**Density of states at the Fermi level and density calculated for crystals of two elements**

A table of 12 crystals of two elements is given below, with the density of states at the Fermi level and density of each. These quantities were computed with PW91, and SIESTA 5.4.2 was used for the calculations.

| crystal | structure | DOS at the Fermi level (states/eV per atom) | density (g/cm³) |
|---|---|---|---|
| TiSi2 | fluorite | 1.37 | 3.21 |
| CrN | rock salt | 1.24 | 6.05 |
| CuW3 | Fm-3m | 1.17 | 16.66 |
| RuSi2 | fluorite | 0.93 | 5.59 |
| AlW3 | Fm-3m | 0.87 | 15.16 |
| LaCu5 | P6/mmm | 0.66 | 8.00 |
| YCu5 | P6/mmm | 0.52 | 7.57 |
| TaW3 | Fm-3m | 0.43 | 18.34 |
| TiN | rock salt | 0.43 | 5.33 |
| CoSi2 | fluorite | 0.36 | 4.90 |
| ZrN | rock salt | 0.34 | 7.15 |
| HfN | rock salt | 0.31 | 13.60 |

The density of states at the Fermi level ranges from 0.31 states/eV per atom for HfN to 1.37 states/eV per atom for TiSi2. In this table, density and density of states at the Fermi level are not related in any clear way.